### Overview of minimum direct gap and mean nearest-neighbour distance in crystals of space group Cmcm that contain oxygen

We ran PBEsol calculations in Quantum ESPRESSO for 8 crystals of space group Cmcm that contain oxygen, and the table shows the resulting minimum direct gap and mean nearest-neighbour distance. No calculation was needed for the mean atomic mass, because it is set by the formula of each crystal.

| crystal | minimum direct gap (eV) | mean nearest-neighbour distance (Å) | mean atomic mass (u) |
|---|---|---|---|
| SrBiClO2 | 3.46 | 2.46 | 72.8 |
| Zr3N2O3 | 2.92 | 2.10 | 43.7 |
| Hf3N2O3 | 3.50 | 2.08 | 76.4 |
| SrCaTi2O6 | 2.12 | 2.06 | 31.9 |
| Ti3N2O3 | 1.59 | 1.95 | 27.5 |
| ScVO4 | 3.03 | 1.77 | 26.6 |
| VGaO4 | 3.22 | 1.75 | 30.8 |
| NaHO | 2.96 | 1.43 | 13.3 |

On the whole, mean nearest-neighbour distance and mean atomic mass rise together here: a larger mean nearest-neighbour distance usually comes with a higher mean atomic mass. An example that goes the other way: the mean nearest-neighbour distance of SrBiClO2 (2.46 Å) is larger than that of Hf3N2O3 (2.08 Å), and still SrBiClO2 has a lower mean atomic mass, 72.8 u compared with 76.4 u.